Effective electron mass and band gap of crystals that contain scandium

The effective electron mass and band gap in this table came from r2SCAN calculations run in GPAW 26.7.0, one for each of the 7 crystals that contain scandium. The geometries came from an earlier relaxation with PBEsol.

```json
[
  {"crystal": "ScIn2N3 (P3m1)", "electron mass (mₑ)": 0.2, "band gap (eV)": 1.02},
  {"crystal": "ScInN2 (P3m1)", "electron mass (mₑ)": 0.2, "band gap (eV)": 1.83},
  {"crystal": "ScGaN2 (R3m)", "electron mass (mₑ)": 0.2, "band gap (eV)": 2.67},
  {"crystal": "YScAlN3 (P3m1)", "electron mass (mₑ)": 0.3, "band gap (eV)": 0.73},
  {"crystal": "ScAgO2 (I4_1/amd)", "electron mass (mₑ)": 0.4, "band gap (eV)": 0.68},
  {"crystal": "Sc2GaN3 (P-3m1)", "electron mass (mₑ)": 0.4, "band gap (eV)": 1.18},
  {"crystal": "CuScO2 (P6_3/mmc)", "electron mass (mₑ)": 1.0, "band gap (eV)": 2.58}
]
```

The band gaps and effective electron masses in the table did not line up in any clear way.